For 11 point defects in crystals that contain tin, the table gives the density of states near the Fermi level and distance to the site's neighbours as we calculate them with LDA, using SIESTA.

```
crystal    crystal structure                                           defect  DOS within 0.4 eV of the Fermi level (states/eV per atom)  mean distance to neighbours (Å)
CuAg5Sn2              P2_1/m                                           25% Bi                                                      0.245                             2.98
Si3Sn                   C2/m                                         12.5% Ga                                                      0.155                             2.46
CuSnO2                     –                                  11.1% Sb, sheet                                                      0.220                             2.12
GeSn3C2                 P3m1                                          8.33% B                                                      0.121                             2.26
GeSn             zinc blende                                           25% In                                                      0.304                             2.61
SiSn                    R-3m                                           25% Al                                                      0.239                             2.59
Ag2AuSn                 P3m1                                         5.56% Cd                                                      0.332                             2.99
CdSn5O6                 Pmm2                        F-doped, cell of 24 atoms                                                      0.132                             2.37
Ge3Sn                    R3m                                          8.33% P                                                      0.167                             2.49
SnO                   P4/nmm                                            5% Tl                                                      0.088                             2.50
ZrSnSe2S2               P2/m  12.5% Cl, +3% biaxial strain in the (100) plane                                                      0.233                             2.79
```

The density of states near the Fermi level tends to rise with the distance to the site's neighbours: where the distance to the site's neighbours is larger, the density of states near the Fermi level is mostly higher too. SnO with 5% Tl and CuSnO2 with 11.1% Sb go against this tendency. The distance to the site's neighbours of SnO with 5% Tl is larger (2.50 Å against 2.12 Å), yet its density of states near the Fermi level is lower (0.088 states/eV per atom against 0.220 states/eV per atom). Ag2AuSn with 5.56% Cd has the largest distance to the site's neighbours in the table, 2.99 Å, and CuSnO2 with 11.1% Sb has the smallest distance to the site's neighbours, 2.12 Å.